We calculated the ionisation energy, minimum direct gap and electron affinity of 12 films with (110) faces with HSE06, running the calculations in Quantum ESPRESSO. The table gathers the results. The structures used here were relaxed beforehand with PBE, another method.

```
crystal       crystal structure                     film  ionisation energy (eV)  minimum direct gap (eV)  electron affinity (eV)
CsI(110)                      –  10 Å, Cs at the surface                   5.503                     4.11                    1.39
CsRb2I3(110)                  –  10 Å, Rb at the surface                   5.655                     3.86                    1.80
ScN(110)              rock salt                    9.6 Å                   3.947                     1.77                    2.50
Rb2KCl3(110)                  –   8 Å, Rb at the surface                   6.155                     5.22                    0.93
AlP(110)            zinc blende                   15.6 Å                   6.250                     2.40                    4.26
KCl(110)                      –    8 Å, K at the surface                   6.389                     5.27                    1.12
Si(110)                    Ia-3         14.1 Å, H-capped                   4.562                     0.41                    4.16
LiH(110)              rock salt                    5.7 Å                   5.158                     4.42                    0.88
BP(110)             zinc blende                    9.6 Å                   6.134                     2.35                    4.85
KBH4(110)                 F-43m                    9.4 Å                   7.417                     6.44                    0.98
KNa2Cl3(110)                  –   8 Å, Na at the surface                   6.906                     4.60                    2.31
SrS(110)              rock salt                   12.8 Å                   4.708                     3.02                    1.69
```

The largest minimum direct gap belongs to KBH4(110) (6.44 eV), the smallest to Si(110) (0.41 eV). As a rough rule, crystals with a larger minimum direct gap tend to have a smaller electron affinity. The trend breaks for KCl(110) and LiH(110): KCl(110) has a larger minimum direct gap (5.27 eV, against 4.42 eV for LiH(110)), but the electron affinity of KCl(110) is larger, at 1.12 eV against 0.88 eV. Judging by minimum direct gap alone, you might expect the trend to hold for AlP(110) and ScN(110), since AlP(110) has the larger minimum direct gap (2.40 eV against 1.77 eV). It does not hold here either: the electron affinity of AlP(110), 4.26 eV, is larger than the 2.50 eV found for ScN(110). If we take only the crystals that contain potassium, there are 4 of them, and their mean minimum direct gap is 5.38 eV. The remaining ones come to 2.79 eV.